Distance to the site's neighbours and change in volume per atom of point defects in crystals that contain aluminium

We report the distance to the site's neighbours and change in volume per atom of 9 point defects in crystals that contain aluminium. The values were obtained from GFN1-xTB calculations in tblite.

```
crystal,crystal structure,defect,mean distance to neighbours (Å),change in volume (%)
Al2In5AsP6,Imm2,10% Sn,2.5392,-0.424
Al2GaAs2P,Cm,"Te-doped, cell of 36 atoms",2.6467,2.509
Al4Ga4As5P3,Pm,"Cd-doped, cell of 32 atoms",2.6408,1.466
Al2Ga2As3P,Pm,"Zn-doped, cell of 32 atoms",2.5465,0.349
GaAl3As4,P-43m,"Be-doped, cell of 32 atoms",2.3026,-2.530
AlAs,wurtzite,"Si-doped, cell of 48 atoms",2.3676,0.895
Al5InAs4P2,Pmm2,"O-doped, cell of 24 atoms",2.0608,-3.468
AlGa2In2As5,R3m,"Hg-doped, cell of 30 atoms",2.5895,-0.276
AlGa2InAs4,P-4m2,"Ge-doped, cell of 32 atoms",2.5603,0.099
```

- The largest change in volume per atom in the table belongs to Te-doped Al2GaAs2P, at 2.509 %, and the smallest change in volume per atom to O-doped Al5InAs4P2, at -3.468 %.
- There is a tendency for the change in volume per atom to be larger where the distance to the site's neighbours is larger.
- A departure from this pattern appears for Hg-doped AlGa2In2As5 and Si-doped AlAs. The distance to the site's neighbours is larger for Hg-doped AlGa2In2As5 (2.5895 Å) than for Si-doped AlAs (2.3676 Å), yet the change in volume per atom is smaller for Hg-doped AlGa2In2As5 (-0.276 %) than for Si-doped AlAs (0.895 %).